### Selenium-doped crystals and their substitution energy, change in volume per atom and distance to the site's neighbours

Calculated values of substitution energy, change in volume per atom and distance to the site's neighbours are reported here for 13 selenium-doped crystals. They were obtained with UPET 0.3.1 at the PET-OMat-S+D3(BJ) level.

```
crystal      crystal structure                                                                defect  substitution energy (eV)  change in volume (%)  mean distance to neighbours (Å)
BAs                zinc blende                                            Se-doped, cell of 32 atoms                      1.04                   0.1                            2.104
Zn2In2S5                   R3m                                            Se-doped, cell of 36 atoms                      0.43                   0.6                            2.353
SiGe5N8                     Pm                                            Se-doped, cell of 28 atoms                      3.19                   3.1                            2.467
AlGa2P3                 P6_3mc                                            Se-doped, cell of 36 atoms                      0.09                   0.7                            2.519
HgS                     P3_221                                            Se-doped, cell of 24 atoms                      0.14                   0.9                            2.521
AgI                   wurtzite                                            Se-doped, cell of 36 atoms                      1.13                  -1.6                            2.529
Ba2Zr6BCl17               I4/m                                            Se-doped, cell of 26 atoms                      2.22                   0.7                            2.590
MgBr2                CdI2 type  Se-doped, −0.5% biaxial strain in the (0001) plane, cell of 27 atoms                      2.64                  -0.6                            2.618
GaInSb2                     P1                                            Se-doped, cell of 36 atoms                     -0.51                  -0.4                            2.710
GaIn4AsP4                  R3m                                            Se-doped, cell of 30 atoms                     -0.38                   1.3                            2.721
Sb2S3                     R-3m                                            Se-doped, cell of 35 atoms                      0.09                   0.6                            2.786
Mg6BiSbAs2                Fmm2                                            Se-doped, cell of 50 atoms                     -0.54                   0.6                            2.801
ZrGeTe                  P4/nmm                                            Se-doped, cell of 24 atoms                     -0.55                  -1.2                            3.164
```

The distance to the site's neighbours ranges from 2.104 Å for Se-doped BAs to 3.164 Å for Se-doped ZrGeTe. As a rule, though not in every case, the distance to the site's neighbours is smaller for crystals whose substitution energy is higher. Se-doped MgBr2 and Se-doped Zn2In2S5 depart from this trend: Se-doped MgBr2 has the higher substitution energy (2.64 eV against 0.43 eV), yet its distance to the site's neighbours is larger (2.618 Å against 2.353 Å). In all cases the defects carry no charge, and the energies assume that atoms are exchanged with the pure elements.